**Maximum atomic spin moment, change in volume per atom and gap between filled and empty levels for a set of point defects in crystals that contain mercury**

We calculated the maximum atomic spin moment, change in volume per atom and gap between filled and empty levels of 8 point defects in crystals that contain mercury with r2SCAN+rVV10 in the unnamed code and give the results in the table.

| crystal | crystal structure | defect | max. spin moment of an atom (μB) | change in volume (%) | gap between filled and empty levels (eV) |
|---|---|---|---|---|---|
| HgO | P3_221 | 16.7% Co | 2.550 | −6.71 | 0.10 |
| HgCN2 | P2_1/c | Cu-doped, cell of 32 atoms | 0.568 | −3.25 | 0.69 |
| ZnHgSn2Sb4 | I-4 | Fe-doped, cell of 32 atoms | 3.398 | −2.05 | 0.00 |
| HgTe | zinc blende | Co-doped, cell of 32 atoms | 2.302 | −1.93 | 0.00 |
| HgSe | P3_221 | Mn-doped, cell of 24 atoms | 4.439 | −1.70 | 0.77 |
| HgS | zinc blende | Pt-doped, cell of 32 atoms | 0.788 | −1.41 | 0.00 |
| Zn3Hg2Se5 | R3m | Fe-doped, cell of 30 atoms | 3.444 | 0.07 | 0.00 |
| Cd5HgSe5S | R3 | Sb-doped, cell of 48 atoms | 0.306 | 0.86 | 0.30 |

Knowing the change in volume per atom of a crystal in this set says little about its gap between filled and empty levels.